SIESTA 5.4.2 calculations at the AM05 level supplied the density and band gap of the 16 crystals that contain sulfur collected here.

```
crystal        structure  density (g/cm³)  band gap (eV)
Ti4SN4O               Cm              2.9          1.779
Mg2Cd2TeS3          Pmmm              4.9          0.000
ZnBeS2               R3m              3.4          2.826
ZnS            rock salt              5.1          0.000
In2TeS2           I4_1md              4.3          1.573
ZnCdSeS              R3m              4.9          1.272
Al5AuS8            F-43m              3.8          1.034
HgS             wurtzite              7.4          0.000
Ti2CuS4           spinel              3.9          0.000
ZnCd2S3            I-4m2              4.6          1.474
Zn3Hg3TeSe2S3       P31m              6.6          0.505
KSbS2               C2/c              3.0          1.513
Zr3HfS8               P1              5.0          0.482
Mg3CdSe2S2          Cmm2              3.3          2.302
CdPb2Se2S           Immm              7.6          0.391
Cu4SO              P-43m              5.4          1.229
```

Sorting the table by band gap reveals a broad trend: crystals with a larger band gap mostly have a lower density. The rule does not hold for every pair. Cu4SO has a larger band gap than Ti2CuS4 (1.229 eV against 0.000 eV), yet a higher density (5.4 g/cm³ against 3.9 g/cm³). Across the table, densities run from 2.9 g/cm³ for Ti4SN4O to 7.6 g/cm³ for CdPb2Se2S. Measured band gaps are usually larger than those calculated with AM05.